# Computed density and volume per atom across elemental crystals

Below you'll find density and volume per atom of 10 elemental crystals, as calculated with PBEsol in VASP.

```
crystal  structure  density (g/cm³)  volume per atom (Å³)
Ru          I4/mmm             12.5                  13.4
Ru           Pm-3m             11.0                  15.3
W           P3_121             19.4                  15.8
Ge            Cmmm              6.5                  18.6
Br             fcc              5.5                  24.1
Sb          P6/mmm              7.6                  26.5
Bi             fcc             11.5                  30.1
Na            Cmcm              1.0                  36.5
Sr           Pm-3n              2.8                  52.5
Cs            Cmcm              2.0                 108.3
```

Of all entries, Cs shows the largest volume per atom, 108.3 Å³, and Ru (I4/mmm) the smallest, 13.4 Å³. In general, a larger volume per atom goes with a lower density in this table.

An exception shows up with Bi, whose volume per atom of 30.1 Å³ is larger than that of Ge (18.6 Å³). Its density, 11.5 g/cm³, is nonetheless higher than the 6.5 g/cm³ of Ge. Heavier atoms are the whole story here. Bi averages 209 u per atom and Ge only 73 u, so dividing by the volume per atom still leaves Bi denser, even with its larger volume.